This section reports mean nearest-neighbour distance, formation energy and density of 11 crystals of space group P3m1, computed with PBE+D3(BJ) in GPAW. The mean atomic mass is not a calculated quantity. It follows directly from the chemical formula.

| crystal | mean nearest-neighbour distance (Å) | formation energy (eV/atom) | density (g/cm³) | mean atomic mass (u) |
|---|---|---|---|---|
| Ta2ReMoSe8 | 2.56 | -0.6000 | 8.6 | 106.32 |
| PtPBr | 2.48 | -0.2887 | 8.1 | 101.99 |
| HfMoTeSe3 | 2.63 | -0.7157 | 7.8 | 106.49 |
| NbMoTe2Se2 | 2.62 | -0.5460 | 7.5 | 100.33 |
| TiReMo2S8 | 2.40 | -0.9273 | 5.4 | 56.87 |
| Ga4TeSe2S | 2.47 | -0.5113 | 4.9 | 74.56 |
| AlGaIn2Se3S | 2.53 | -0.5489 | 4.8 | 74.41 |
| Ga2In2SeS3 | 2.48 | -0.5972 | 4.6 | 68.03 |
| Ti2NbMoS8 | 2.43 | -1.1770 | 4.1 | 45.09 |
| Al4TeSeS2 | 2.44 | -0.6428 | 3.2 | 47.33 |
| AlBP2 | 2.12 | -0.0153 | 2.9 | 24.93 |

Crystals with a higher mean atomic mass tend to have a larger mean nearest-neighbour distance as well, though not in every case. A counterexample is PtPBr against AlGaIn2Se3S: its mean atomic mass is higher (101.99 u against 74.41 u), but its mean nearest-neighbour distance of 2.48 Å is smaller than the 2.53 Å of AlGaIn2Se3S. HfMoTeSe3 has the largest mean nearest-neighbour distance in this set (2.63 Å). The smallest value is that of AlBP2 (2.12 Å).